The gap between filled and empty levels and distance to the site's neighbours of 14 bromine-doped crystals that contain chlorine are listed in the table below. All values were calculated at the PBEsol level with VASP 6.6.1.

```
crystal	crystal structure	defect	gap between filled and empty levels (eV)	mean distance to neighbours (Å)
NaClO3	P2_1/m	Br-doped, cell of 30 atoms	4.4	1.68
CrH12IN4Cl2	C2/m	Br-doped, cell of 40 atoms	2.1	2.37
MgZn3Cl8	P1	Br-doped, cell of 24 atoms	4.0	2.40
Cs2AgAuCl6	I4/mmm	Br-doped, cell of 30 atoms	0.5	2.47
Pt2NCl	P-4m2	Br-doped, cell of 32 atoms	0.0	2.53
Mg4AsCl5	P-62m	Br-doped, cell of 30 atoms	2.4	2.60
Cs2AgSbCl6	Fm-3m	Br-doped, cell of 30 atoms	1.1	2.75
Sc2PICl2	–	Br-doped, sheet, cell of 24 atoms	0.9	2.79
CaCl2	Pnnm	Br-doped, cell of 24 atoms	5.1	2.84
SrCl2	Pnnm	Br-doped, cell of 24 atoms	5.0	3.01
CsLaAsCl	R3m	Br-doped, cell of 28 atoms	1.5	3.24
SrClF	P4/nmm	Br-doped, cell of 24 atoms	5.6	3.29
Cs4ZnCl6	Im-3m	Br-doped, cell of 33 atoms	3.4	3.47
YBi2ClO4	P4/mmm	Br-doped, cell of 32 atoms	1.2	3.56
```

The smallest gap between filled and empty levels is obtained for Br-doped Pt2NCl, with 0.0 eV, and the largest for Br-doped SrClF, with 5.6 eV. Within this set, the distance to the site's neighbours and the gap between filled and empty levels appear to be unrelated. Nearly the same distance to the site's neighbours is calculated for Br-doped Sc2PICl2 (2.79 Å) and Br-doped CaCl2 (2.84 Å), while the values of the gap between filled and empty levels, 0.9 eV and 5.1 eV, are clearly different.